Here we have 11 crystals of three elements, and for each one the table lists the maximum zone-centre phonon frequency without LO shift and mean nearest-neighbour distance, which we calculated with GAM in VASP 6.6.1.

```
crystal   structure  max. phonon at Γ, no LO shift (cm⁻¹)  mean nearest-neighbour distance (Å)
SrRhAs     P6_3/mmc                                195.54                               2.7645
SrIrAs     P6_3/mmc                                199.21                               2.7530
SrCa2Se3      P-3m1                                230.97                               3.0595
SrCa2S3       P-3m1                                300.26                               2.9132
IrGeP        Pmn2_1                                446.27                               2.3407
AlCuS2     P6_3/mmc                                462.98                               2.2285
AlAgO2     P6_3/mmc                                732.66                               2.0037
AlWO4          C2/m                                836.56                               1.9166
CuPN2         I-42d                               1038.71                               1.7821
NaPN2         I-42d                               1107.99                               1.8383
SrB2C2       I4/mcm                               1260.32                               1.8204
```

Among these crystals, SrCa2Se3 has the largest mean nearest-neighbour distance, 3.0595 Å, while CuPN2 has the smallest, 1.7821 Å. Now compare maximum zone-centre phonon frequency without LO shift with mean nearest-neighbour distance: crystals with a higher maximum zone-centre phonon frequency without LO shift mostly have a smaller mean nearest-neighbour distance. Not every crystal fits, though. SrCa2Se3 has a maximum zone-centre phonon frequency without LO shift of 230.97 cm⁻¹ against 195.54 cm⁻¹ for SrRhAs, but its mean nearest-neighbour distance, at 3.0595 Å, is larger than the 2.7645 Å of SrRhAs. Going by the trend, SrCa2S3 has the higher maximum zone-centre phonon frequency without LO shift, 300.26 cm⁻¹ against 199.21 cm⁻¹ for SrIrAs, so one would expect the usual ordering in mean nearest-neighbour distance. It does not hold here either, since 2.9132 Å for SrCa2S3 is larger than 2.7530 Å for SrIrAs.